# Crystals of space group R3m compared by minimum direct gap and effective hole mass

Values of minimum direct gap and effective hole mass were computed with MS2 in VASP 6.6.1 for 8 crystals of space group R3m. They are listed below. The geometries were taken from earlier relaxations with PBE+D3(BJ). The mean atomic mass depends only on the formula and is therefore not a calculated result.

```
crystal,minimum direct gap (eV),hole mass (mₑ),mean atomic mass (u)
WS2,2.0,0.62,83
ScSbTeSe2,1.2,0.69,90
LuAgNF,1.0,2.96,79
ZnPbSe2,0.8,0.42,108
GaInSe2,0.7,0.21,86
ScBiTe2Se,0.6,0.15,118
BiSbTeSe2,0.4,0.13,123
SbAsTeSe2,0.4,0.11,96
```

The mean minimum direct gap is 0.7 eV for the 4 crystals that contain tellurium and 1.1 eV for all other crystals in the table. The effective hole mass and the minimum direct gap tend to increase together: crystals with a larger effective hole mass mostly have a larger minimum direct gap. This does not hold for LuAgNF and WS2: LuAgNF has the larger effective hole mass of the two, 2.96 mₑ compared with 0.62 mₑ, while its minimum direct gap of 1.0 eV is smaller than the 2.0 eV of WS2.